### Defect formation energy and maximum shift of a host atom of carbon interstitials

SevenNet-0 calculations with SevenNet were performed for 20 carbon interstitials, and the resulting defect formation energy and maximum shift of a host atom are given in the table.

| crystal | crystal structure | defect | defect formation energy (eV) | max. shift of a host atom (Å) |
|---|---|---|---|---|
| SiC | R3m | C interstitial, cell of 41 atoms | 3.92 | 0.64 |
| SrRh2 | cubic Laves | C interstitial, cell of 25 atoms | −0.57 | 0.20 |
| ScN | rock salt | C interstitial, cell of 55 atoms | 3.71 | 0.58 |
| TaC | rock salt | C interstitial, cell of 33 atoms | 3.94 | 0.30 |
| HfSiC2 | R3m | C interstitial, +2.25% biaxial strain in the (0001) plane, cell of 29 atoms | 1.03 | 0.56 |
| La2TiMoN4 | P-6m2 | C interstitial, cell of 33 atoms | 1.74 | 0.61 |
| Ti5Ge3 | P6_3/mcm | C interstitial, cell of 33 atoms | −2.15 | 0.14 |
| TiNbAlC | P-3m1 | C interstitial, cell of 33 atoms | 1.04 | 0.16 |
| Si3SnC4 | R3m | C interstitial, cell of 33 atoms | 2.81 | 0.68 |
| Al | fcc | C interstitial, cell of 28 atoms | 1.20 | 0.04 |
| NbMoN2 | P-6m2 | C interstitial, cell of 37 atoms | 1.49 | 0.63 |
| SrCa3 | Cu3Au type | C interstitial, cell of 33 atoms | 0.50 | 0.27 |
| Fe3N | P6_322 | C interstitial, cell of 25 atoms | 0.10 | 0.14 |
| RuB2 | Pmmn | C interstitial, cell of 25 atoms | 3.36 | 0.26 |
| Nb3Sn | Pm-3n | C interstitial, cell of 33 atoms | 0.43 | 0.15 |
| Hf3N2 | R-3m | C interstitial, cell of 36 atoms | −1.71 | 0.06 |
| Co2NiPt | P4/mmm | C interstitial, cell of 33 atoms | 0.58 | 0.07 |
| ZrHfAl4C5 | R3m | C interstitial, cell of 34 atoms | 1.98 | 0.80 |
| Nb2CN | Imm2 | C interstitial, cell of 33 atoms | 1.73 | 0.18 |
| SiSnC2 | P3m1 | C interstitial, cell of 37 atoms | 1.66 | 0.72 |

- As a general tendency, crystals whose maximum shift of a host atom is larger also have a higher defect formation energy.
- This tendency is not followed by the C interstitial in SrRh2 and the C interstitial in Al. Although the maximum shift of a host atom of the C interstitial in SrRh2 is larger (0.20 Å against 0.04 Å), its defect formation energy of −0.57 eV is lower than the 1.20 eV of the C interstitial in Al.
- The trend is also broken by the C interstitial in SiSnC2 and the C interstitial in TaC, since the maximum shift of a host atom of the C interstitial in SiSnC2 (0.72 Å) is larger than that of the C interstitial in TaC (0.30 Å), while the defect formation energy of the C interstitial in SiSnC2 (1.66 eV) is lower than that of the C interstitial in TaC (3.94 eV).
- The maximum shifts of a host atom range from 0.04 Å for the C interstitial in Al to 0.80 Å for the C interstitial in ZrHfAl4C5.

The defect energies are calculated for neutral defects, with atoms exchanged with the pure elements.